# Table of calculated volume per atom, density of states near the Fermi level and density for crystals of space group Pm that contain silicon

Calculations with SIESTA at the LDA level yielded the volume per atom, density of states near the Fermi level and density reported below for 12 crystals of space group Pm that contain silicon. Compared with measurement, LDA usually gives slightly smaller volumes and thus slightly too high densities.

| crystal | volume per atom (Å³) | DOS within 0.2 eV of the Fermi level (states/eV per atom) | density (g/cm³) |
|---|---|---|---|
| Pt3IrSi4 | 14.48 | 0.23 | 12.8 |
| CoPt3Si3Ge | 14.15 | 0.28 | 11.7 |
| HfTa2WSi4 | 14.93 | 0.47 | 11.6 |
| CoPtIr2Si4 | 13.49 | 0.26 | 11.6 |
| NiPdPt2Si4 | 13.87 | 0.28 | 10.0 |
| Pd3IrSi4 | 14.13 | 0.22 | 9.2 |
| Ni3IrSi4 | 12.22 | 0.26 | 8.2 |
| Ni3PtSi4 | 12.34 | 0.27 | 8.1 |
| V2CoPtSi4 | 12.81 | 0.53 | 7.6 |
| TiNi2PdSi4 | 12.96 | 0.47 | 6.2 |
| HfTi3Si4 | 14.77 | 0.28 | 6.1 |
| ZrTi3Si3Ge | 15.25 | 0.29 | 5.3 |

Of all entries, ZrTi3Si3Ge shows the largest volume per atom, 15.25 Å³, and Ni3IrSi4 the smallest, 12.22 Å³. The volume per atom does not follow the density of states near the Fermi level in any evident way across this set. Replacing one element by its heavier group neighbour raises the volume per atom at each step of the series Ni3IrSi4 12.22 Å³, Pd3IrSi4 14.13 Å³, Pt3IrSi4 14.48 Å³.